## Films that contain yttrium: calculated ionisation energy, band gap, mean nearest-neighbour distance and surface energy

For 9 films that contain yttrium, the ionisation energy, band gap, mean nearest-neighbour distance and surface energy listed here were calculated with PBEsol, using the unnamed plane-wave code.

| crystal | crystal structure | film | ionisation energy (eV) | band gap (eV) | mean nearest-neighbour distance (Å) | surface energy (J/m²) |
|---|---|---|---|---|---|---|
| YScN2(010) | C2/m | 5.0 Å | 3.134 | 0.2 | 2.15 | 2.741 |
| YScInN3(11-20) | P3m1 | 8.3 Å | 3.605 | 0.8 | 2.18 | 2.210 |
| Y3AlN4(11-20) | R-3m | 6.7 Å | 3.047 | 1.1 | 2.09 | 1.860 |
| YAlO3(11-20) | R-3c | 10.5 Å | 6.581 | 4.1 | 1.93 | 1.438 |
| Ba2YNbO6(110) | Fm-3m | 6.0 Å | 5.034 | 2.4 | 2.10 | 1.229 |
| YSc2InN4(100) | I-4m2 | 9.3 Å | 3.765 | 1.0 | 2.21 | 1.041 |
| Y2Si2O7(110) | C2/m | 10.7 Å | 6.351 | 4.3 | 1.74 | 1.039 |
| YVO4(101) | I4_1/a | 9.1 Å | 6.486 | 3.0 | 1.79 | 0.985 |
| Y2O3(0001) | P-3m1 | 5.8 Å | 6.402 | 3.9 | 2.26 | 0.869 |

Where the band gap is larger, the ionisation energy is usually higher too. Against this tendency, Y3AlN4(11-20) has a larger band gap than YScInN3(11-20) (1.1 eV against 0.8 eV) but a lower ionisation energy (3.047 eV against 3.605 eV).

Between YScN2(010) and Y2Si2O7(110) lies the full spread in band gap, from 0.2 eV to 4.3 eV. For the 5 crystals that contain oxygen, the band gap averages 3.5 eV, whereas the other crystals average 0.8 eV.